# Films with (10-10) faces: computed electron affinity, band gap and ionisation energy

In the following table, 17 films with (10-10) faces are compared by their electron affinity, band gap and ionisation energy, each value calculated with HSE06@PBE in GPAW 26.7.0. Before these calculations, all structures were relaxed with PBEsol.

| crystal | crystal structure | film | electron affinity (eV) | band gap (eV) | ionisation energy (eV) |
|---|---|---|---|---|---|
| BaNaP(10-10) | P-62m | 13.6 Å | 1.62 | 1.2 | 2.8 |
| BaNaBi(10-10) | P-62m | 14.8 Å | 2.19 | 0.8 | 3.0 |
| Li3N(10-10) | P6/mmm | 15.6 Å | 1.74 | 1.9 | 3.6 |
| ZnTe(10-10) | wurtzite | 11.1 Å | 3.06 | 2.6 | 5.6 |
| Al6SbAs3P2(10-10) | P31m | 18.1 Å | 3.57 | 2.1 | 5.7 |
| SiC(10-10) | wurtzite | 5.3 Å, H-capped | 1.24 | 4.4 | 5.7 |
| InN(10-10) | – | 12 Å, In at the surface | 5.13 | 0.7 | 5.8 |
| AlIn3N4(10-10) | – | 12 Å, Al at the surface | 4.78 | 1.1 | 5.9 |
| Zn2TeSe(10-10) | – | 7 Å, Se at the surface | 3.49 | 2.8 | 6.2 |
| CdS(10-10) | wurtzite | 3.6 Å | 3.44 | 2.9 | 6.4 |
| AlGa5N6(10-10) | P31m | 4.8 Å | 3.77 | 2.7 | 6.4 |
| GaN(10-10) | – | 8 Å, Ga at the surface | 3.67 | 2.9 | 6.5 |
| MgSe(10-10) | wurtzite | 18.3 Å | 3.33 | 3.5 | 6.9 |
| LiGaS2(10-10) | P-3m1 | 15.3 Å | 4.59 | 2.3 | 6.9 |
| LiIO3(10-10) | P6_3 | 4.7 Å | 1.47 | 5.9 | 7.4 |
| BaCl2(10-10) | P-62m | 13.9 Å | 1.77 | 6.1 | 7.8 |
| LuF3(10-10) | P-3m1 | 10.1 Å | 1.87 | 9.2 | 11.1 |

On the whole, a higher ionisation energy goes with a larger band gap in this table. An exception to the tendency is found in LiGaS2(10-10) and SiC(10-10), where the ionisation energy is higher for LiGaS2(10-10) (6.9 eV versus 5.7 eV) while the band gap of LiGaS2(10-10) is smaller (2.3 eV versus 4.4 eV). The ionisation energy spans from 2.8 eV for BaNaP(10-10) up to 11.1 eV for LuF3(10-10).